We calculate the substitution energy and gap between filled and empty levels of 13 tellurium-doped crystals with LDA, running VASP 6.6.1, and collect the results in this table.

```
crystal     crystal structure                                                               defect  substitution energy (eV)  gap between filled and empty levels (eV)
SnO2                 P4_2/mnm                                           Te-doped, cell of 24 atoms                       2.8                                      0.87
AlGaPN                   P3m1   Te-doped, −1% biaxial strain in the (0001) plane, cell of 32 atoms                       2.2                                      0.00
WS2                  P6_3/mmc                                           Te-doped, cell of 24 atoms                       6.2                                      0.02
Mg3SeS2                 P-3m1                                           Te-doped, cell of 24 atoms                       1.4                                      1.31
MgZnCd4Se6                 Pm                                           Te-doped, cell of 24 atoms                       0.5                                      0.62
ZnCdSeS                   R3m                                           Te-doped, cell of 28 atoms                       0.5                                      1.02
Cs4BrCl3                 Pmmm                                           Te-doped, cell of 32 atoms                       3.7                                      0.05
Al3As2P                  Imm2                                           Te-doped, cell of 30 atoms                       1.3                                      0.00
Al4AsP3                  Amm2  Te-doped, −1.2% biaxial strain in the (001) plane, cell of 32 atoms                       1.1                                      0.00
CaCuAs               P6_3/mmc                                           Te-doped, cell of 24 atoms                       0.7                                      0.00
CdSe              zinc blende                                           Te-doped, cell of 32 atoms                       0.4                                      0.40
As                          –                                    Te-doped, sheet, cell of 32 atoms                       0.8                                      0.00
Al4Ga2As5P               P3m1                                           Te-doped, cell of 36 atoms                       1.0                                      0.00
```

Te-doped CdSe shows the lowest substitution energy (0.4 eV), while Te-doped WS2 shows the highest (6.2 eV). In these data, the substitution energy does not follow the gap between filled and empty levels in any clear way. Averaged over the 3 crystals that contain cadmium, the substitution energy comes to 0.5 eV. The other crystals give a mean of 2.1 eV. The data set treats every defect as neutral and takes the pure elements as the source and sink of exchanged atoms.